Calculated values only: elastic constant C12, volume per atom and elastic constant C44 of 13 crystals that contain calcium, obtained with VASP at the PBE level.

| crystal | structure | C12 (GPa) | volume per atom (Å³) | C44 (GPa) |
|---|---|---|---|---|
| K5Ca2P3 | I4/mmm | 17 | 31.9 | 11.95 |
| Ca3GeS | Pm-3m | 6 | 29.1 | 17.46 |
| SrCa2F6 | I4/mmm | 61 | 14.9 | 27.38 |
| CaSn3S4 | Pm-3m | 19 | 24.5 | 20.32 |
| CsCaIBr2 | P4/mmm | 10 | 41.7 | 6.08 |
| CaCd2P2 | P-3m1 | 39 | 22.8 | 31.56 |
| CaSn3Se4 | Pm-3m | 15 | 27.5 | 17.87 |
| CaIr2 | cubic Laves | 136 | 18.2 | 76.06 |
| CaZrS3 | R32 | 55 | 24.1 | 29.75 |
| Ca2Si | antifluorite | 14 | 30.7 | 19.75 |
| Ca3SiS | Pm-3m | 6 | 28.7 | 18.11 |
| Ca3SnS | Pm-3m | 9 | 30.0 | 20.58 |
| Ca4Al6SO12 | I-43m | 74 | 16.4 | 37.78 |

The elastic constant C12 mostly runs against the volume per atom here, with some exceptions. Not every pair fits. K5Ca2P3 has 31.9 Å³ for the volume per atom and Ca3SiS has 28.7 Å³, but the elastic constant C12 of K5Ca2P3 (17 GPa) is higher than that of Ca3SiS (6 GPa).